**Calculated maximum shift of a host atom, outward shift of the neighbours and defect formation energy for tantalum vacancies**

For 9 tantalum vacancies, the maximum shift of a host atom, outward shift of the neighbours and defect formation energy were calculated at the PET-MAD-S 1.6 level in UPET 0.3.1. The results are tabulated below.

| crystal | crystal structure | defect | max. shift of a host atom (Å) | mean outward shift of neighbours (Å) | defect formation energy (eV) |
|---|---|---|---|---|---|
| Ta8C5 | R-3m | Ta vacancy (4-fold site), cell of 25 atoms | 0.09 | 0.004 | 5.02 |
| Ta2V | I4/mmm | Ta vacancy, cell of 26 atoms | 0.12 | -0.033 | 3.34 |
| TaNb4N5 | P-6m2 | Ta vacancy, cell of 39 atoms | 0.14 | 0.101 | 3.09 |
| Ta2WMoP4 | Amm2 | Ta vacancy (site 1 of 2), cell of 23 atoms | 0.07 | -0.055 | 2.32 |
| TiTa3Nb2C3 | Cm | Ta vacancy (site 3 of 3), cell of 26 atoms | 0.09 | 0.084 | 4.64 |
| BaTaS3 | P6_3/mmc | Ta vacancy, cell of 29 atoms | 0.39 | 0.087 | 1.80 |
| TaW2N3 | P-6m2 | Ta vacancy, cell of 23 atoms | 0.07 | 0.068 | -0.42 |
| TaNbC2 | P-6m2 | Ta vacancy, cell of 31 atoms | 0.08 | 0.055 | 5.10 |
| Ta4C3 | R3m | Ta vacancy (site 4 of 4), cell of 27 atoms | 0.08 | 0.049 | 4.07 |

No clear relation between the defect formation energy and the outward shift of the neighbours was found in this table. The mean defect formation energy was 4.71 eV among the 4 crystals that contain carbon and 2.03 eV among the rest. The Ta vacancy in TaNbC2 came out with the highest defect formation energy, 5.10 eV. At the other end, the Ta vacancy in TaW2N3 gave -0.42 eV.